**Electron affinity, ionisation energy, minimum direct gap and mean nearest-neighbour distance of films with (0001) faces**

The values below are calculated with LDA in SIESTA and cover the electron affinity, ionisation energy, minimum direct gap and mean nearest-neighbour distance of 10 films with (0001) faces.

| crystal | crystal structure | film | electron affinity (eV) | ionisation energy (eV) | minimum direct gap (eV) | mean nearest-neighbour distance (Å) |
|---|---|---|---|---|---|---|
| GeO2(0001) | – | 10 Å, O at the surface | 4.97 | 8.455 | 3.56 | 1.7548 |
| Si3N4(0001) | P6_3/m | 5.9 Å | 4.05 | 6.317 | 2.27 | 1.6593 |
| Mg3Zn2O5(0001) | – | 11 Å, Zn at the surface | 3.95 | 6.207 | 2.36 | 2.0339 |
| In2O3(0001) | R-3c | 4.8 Å | 4.72 | 6.034 | 1.32 | 2.0291 |
| MgO(0001) | – | 11 Å, Mg at the surface | 2.30 | 5.690 | 3.51 | 2.0339 |
| Ge5S4O6(0001) | – | 10 Å, S at the surface | 4.24 | 5.519 | 1.77 | 1.8850 |
| Sb(0001) | R-3m | 3.7 Å | 4.28 | 5.159 | 0.89 | 2.9334 |
| Rh2O3(0001) | R-3c | 7.0 Å | 4.79 | 5.027 | 0.30 | 1.9504 |
| Na3Bi(0001) | P6_3/mmc | 4.8 Å | 2.19 | 2.466 | 0.28 | 3.0322 |
| Na3P(0001) | P6_3/mmc | 4.4 Å | 1.64 | 2.320 | 0.68 | 2.8146 |

The minimum direct gap ranges from 0.28 eV for Na3Bi(0001) to 3.56 eV for GeO2(0001). A larger minimum direct gap largely goes together with a higher ionisation energy, though not for every pair of crystals. The tendency does not hold for MgO(0001) and Si3N4(0001). With a minimum direct gap of 3.51 eV, MgO(0001) exceeds Si3N4(0001) (2.27 eV) in this respect, but its ionisation energy of 5.690 eV is lower than that of Si3N4(0001), which is 6.317 eV. Close agreement in minimum direct gap, 3.56 eV for GeO2(0001) and 3.51 eV for MgO(0001), comes with a clear difference in ionisation energy, 8.455 eV and 5.690 eV. For the 6 crystals that contain oxygen, we find a mean minimum direct gap of 2.14 eV. The remaining crystals average 1.03 eV.